# Table of Poisson's ratio, elastic constant C13 and bulk modulus for crystals of three elements

This entry collects the Poisson's ratio, elastic constant C13 and bulk modulus of 8 crystals of three elements. The values are results of PET-OMat-S calculations performed with UPET.

<table>
<tr><th>crystal</th><th>Poisson's ratio</th><th>C13 (GPa)</th><th>bulk modulus (GPa)</th></tr>
<tr><td>YPbBi2 (P4/mmm)</td><td>0.3748</td><td>43.31</td><td>48</td></tr>
<tr><td>CdSiAs2 (R3m)</td><td>0.3700</td><td>31.52</td><td>51</td></tr>
<tr><td>Cd2Cu2N (P4/mmm)</td><td>0.3884</td><td>48.11</td><td>68</td></tr>
<tr><td>MnAl2W (P4/mmm)</td><td>0.2759</td><td>120.43</td><td>137</td></tr>
<tr><td>CoPt2Si6 (P-3m1)</td><td>0.3974</td><td>126.43</td><td>150</td></tr>
<tr><td>MnFe6Co (P4/mmm)</td><td>0.2795</td><td>123.93</td><td>164</td></tr>
<tr><td>Sc6InN7 (R-3m)</td><td>0.2208</td><td>90.49</td><td>191</td></tr>
<tr><td>Nb2Co9W (R3m)</td><td>0.2753</td><td>121.09</td><td>222</td></tr>
</table>

At the upper end of the range in elastic constant C13 stands CoPt2Si6, with 126.43 GPa. At the lower end stands CdSiAs2, with 31.52 GPa. As a rule, the bulk modulus and the elastic constant C13 rise together in this table, although individual crystals may depart from this. An exception is found in Sc6InN7 and CoPt2Si6. The bulk modulus of Sc6InN7 is higher (191 GPa against 150 GPa), but its elastic constant C13, at 90.49 GPa, is lower than that of CoPt2Si6, at 126.43 GPa.